The data set covers 14 crystals that contain aluminium. Their volume per atom and density are computed values, from PBEsol calculations run in VASP 6.6.1. Unlike the other columns, the mean atomic mass comes straight from the composition and involves no calculation of the crystal.

| crystal | structure | mean atomic mass (u) | volume per atom (Å³) | density (g/cm³) |
|---|---|---|---|---|
| Al2InBi3 | I-4m2 | 133 | 33.889 | 6.50 |
| AlCuBi2P2 | C2 | 95 | 21.873 | 7.22 |
| AlAg5 | P-62m | 94 | 16.324 | 9.60 |
| Zn2AlCuTe4 | I-4 | 91 | 27.444 | 5.53 |
| Nb3Al | Pm-3n | 76 | 16.972 | 7.48 |
| Sr3Al6In2CdSb3 | P31m | 75 | 27.549 | 4.55 |
| AlIn3As2N2 | C2 | 69 | 19.334 | 5.90 |
| NbAlCoNi | Pmmm | 59 | 12.849 | 7.67 |
| AlGa2Co3 | I4/mmm | 57 | 11.371 | 8.35 |
| Al6Co2NiRu3 | Cmmm | 53 | 12.379 | 7.17 |
| Y6ScAlN8 | R-3m | 45 | 13.161 | 5.66 |
| Al3CoCu2 | P4/mmm | 44 | 12.341 | 5.99 |
| Na2Al3AgO6 | C2/m | 28 | 9.890 | 4.63 |
| Al3P2N | C222 | 26 | 16.439 | 2.64 |

On the whole, volume per atom and mean atomic mass rise together: where the volume per atom is larger, the mean atomic mass tends to be higher as well. The trend does not hold for Al3P2N and AlGa2Co3. Although Al3P2N has the larger volume per atom of the two (16.439 Å³ versus 11.371 Å³), its mean atomic mass of 26 u is lower than that of AlGa2Co3 (57 u). AlAg5 and Al3P2N have nearly the same volume per atom (16.324 Å³ and 16.439 Å³) but clearly different values of mean atomic mass (94 u and 26 u).